# Results for crystals that contain bismuth: density and mean nearest-neighbour distance

The following table holds density and mean nearest-neighbour distance of 10 crystals that contain bismuth, as computed with PBE+D3(BJ) in VASP 6.6.1. The mean atomic mass follows from the formula of each crystal and is no output of the calculations.

```
crystal,mean atomic mass (u),density (g/cm³),mean nearest-neighbour distance (Å)
PtBi2 (I4/mmm),204.35,14.0,2.97
Bi4Te3Se3 (Cm),145.56,8.0,2.88
Bi2Sb2Te5Se (R3m),137.85,7.2,3.04
TaBiPI (P3m1),136.95,9.4,2.84
Bi3As3Te4Se2 (P3m1),126.67,7.5,2.90
Bi2PSe3 (P3m1),114.31,7.4,2.80
ScBiPI (P3m1),102.95,6.4,2.86
BiCl3 (P-31m),78.83,4.2,2.74
Cu2BiSbS4 (P2_1/m),73.26,5.9,2.35
AgBiH4O4 (P2/m),38.49,5.7,1.27
```

Among these crystals, Bi2Sb2Te5Se shows the largest mean nearest-neighbour distance (3.04 Å), while AgBiH4O4 shows the smallest (1.27 Å). The table shows the mean nearest-neighbour distance mostly following the mean atomic mass: higher mean atomic mass, larger mean nearest-neighbour distance. Not every pair follows the pattern. For PtBi2 and Bi2Sb2Te5Se, the mean atomic masses are 204.35 u and 137.85 u, so PtBi2 has the higher mean atomic mass, yet the mean nearest-neighbour distances are 2.97 Å and 3.04 Å, and the mean nearest-neighbour distance of PtBi2 is the smaller one.

Some of these crystals exist only on paper, and calculations like these do not show which of them can be made.